### Calculated minimum optical phonon frequency and shear modulus of crystals of space group C2/m

For 16 crystals of space group C2/m, the table gives the minimum optical phonon frequency and shear modulus as calculated with PET-OMAD-S in UPET 0.3.1. Mean atomic masses are taken from the formulas, not from the calculations.

| crystal | mean atomic mass (u) | min. optical phonon at Γ (cm⁻¹) | shear modulus (GPa) |
|---|---|---|---|
| HfMoN2 | 75.61 | 94.2 | 164 |
| Ta4MoC5 | 87.98 | -50.3 | 157 |
| ZrTiC2 | 40.78 | 204.7 | 153 |
| NbW2Si6 | 69.90 | 152.7 | 148 |
| Hf2Nb5N7 | 65.68 | -206.8 | 141 |
| YSc6InN8 | 36.59 | 126.8 | 138 |
| Hf8C3N3 | 107.57 | 85.6 | 121 |
| YAl2InN4 | 39.21 | 144.9 | 117 |
| Ta2Nb2V3N7 | 57.04 | -161.7 | 105 |
| Al2O3 | 20.39 | 192.1 | 103 |
| TiAl6Mo | 38.21 | 163.5 | 80 |
| TiAl4Mo | 41.96 | 134.4 | 79 |
| Ge4Te2SeS | 82.09 | -87.8 | 32 |
| Ge3SnTe4 | 105.88 | -48.3 | 30 |
| Pb6Te5Se | 163.35 | 29.1 | 20 |
| Na2Ag3Cl5 | 54.68 | 42.6 | 12 |

The shear modulus is highest for HfMoN2 (164 GPa) and lowest for Na2Ag3Cl5 (12 GPa). No clear relation between minimum optical phonon frequency and shear modulus appears in these data. For the 3 crystals that contain tellurium, the mean shear modulus is 27 GPa, compared with 117 GPa for the rest. Phonon frequencies below zero in this table are imaginary frequencies. They indicate that the structure is not stable in this form.